Crystals of space group P2_13: calculated mean nearest-neighbour distance, minimum optical phonon frequency and density

For 14 crystals of space group P2_13, the mean nearest-neighbour distance, minimum optical phonon frequency and density were calculated with PET-MAD-S 1.6, using UPET. The results are given in the following table. Values of the mean atomic mass were taken from the chemical formula and did not come from the calculations.

```
crystal,mean nearest-neighbour distance (Å),mean atomic mass (u),min. optical phonon at Γ (cm⁻¹),density (g/cm³)
CaPt,2.933,117.6,-25.99,8.988
OsPb,2.762,198.7,54.65,17.422
PtSbAs,2.578,130.6,79.57,10.518
PtSi,2.449,111.6,48.99,12.398
OsGe,2.402,131.4,102.58,14.722
RuSi,2.377,64.6,137.77,8.175
OsSi,2.369,109.2,106.61,13.488
AlCo,2.357,43.0,167.63,6.055
CoGe,2.347,65.8,138.23,9.163
SnSO,2.292,55.6,103.55,5.895
CoSi,2.279,43.5,185.52,6.888
ZrSO,2.256,46.4,140.57,4.933
FeSi,2.254,42.0,207.14,6.506
HfSO,2.242,75.5,107.27,8.235
```

On the whole, the minimum optical phonon frequency decreased as the mean atomic mass increased, so that crystals with a higher mean atomic mass mostly had a lower minimum optical phonon frequency. This did not hold for OsGe and PtSi. The mean atomic mass of OsGe, 131.4 u, exceeded that of PtSi, 111.6 u, but the minimum optical phonon frequency of OsGe was higher, at 102.58 cm⁻¹ against 48.99 cm⁻¹. The highest minimum optical phonon frequency in the table was found for FeSi (207.14 cm⁻¹), the lowest for CaPt (-25.99 cm⁻¹).

The phonon frequencies were listed in the table, with imaginary frequencies given as negative numbers. Any such frequency meant that the structure was not stable as given.